Films that contain molybdenum: surface energy, work function and mean nearest-neighbour distance

The table below lists the calculated surface energy, work function and mean nearest-neighbour distance of 9 films that contain molybdenum. All values were obtained with LDA in VASP.

| crystal | crystal structure | film | surface energy (J/m²) | work function (eV) | mean nearest-neighbour distance (Å) |
|---|---|---|---|---|---|
| MoN(10-10) | NiAs type | 7.5 Å | 1.87 | 4.42 | 2.097 |
| RbFeMo2O8(10-10) | P-3m1 | 14.6 Å | 1.82 | 5.17 | 1.822 |
| MoO2(001) | P4_2/mnm | 4.0 Å | 1.93 | 3.73 | 1.911 |
| WMo(010) | Cmmm | 9.0 Å | 3.44 | 5.02 | 2.643 |
| TaWMo(100) | Fmm2 | 6.3 Å | 3.98 | 4.32 | 2.574 |
| W2MoSi6(001) | C222 | 19.7 Å | 2.32 | 4.46 | 2.506 |
| W2Mo(110) | Cmme | 6.4 Å | 3.83 | 4.60 | 2.592 |
| TiMoN2(10-10) | P-3m1 | 9.7 Å | 2.42 | 4.50 | 2.066 |
| TaMoC2(11-20) | P-6m2 | 4.4 Å | 3.54 | 4.49 | 2.070 |

The highest surface energy in the table belongs to TaWMo(100) (3.98 J/m²), the lowest to RbFeMo2O8(10-10) (1.82 J/m²). As a rule, though not without exceptions, the mean nearest-neighbour distance rises with the surface energy.

The tendency does not hold everywhere. For TaWMo(100), the surface energy is 3.98 J/m², above the 3.44 J/m² of WMo(010), but the mean nearest-neighbour distance of TaWMo(100), 2.574 Å, is smaller than that of WMo(010), 2.643 Å. The comparison of TiMoN2(10-10) with MoN(10-10) yields a further exception. Here TiMoN2(10-10) shows the higher surface energy, 2.42 J/m² against 1.87 J/m² for MoN(10-10), and still its mean nearest-neighbour distance is smaller, namely 2.066 Å rather than 2.097 Å.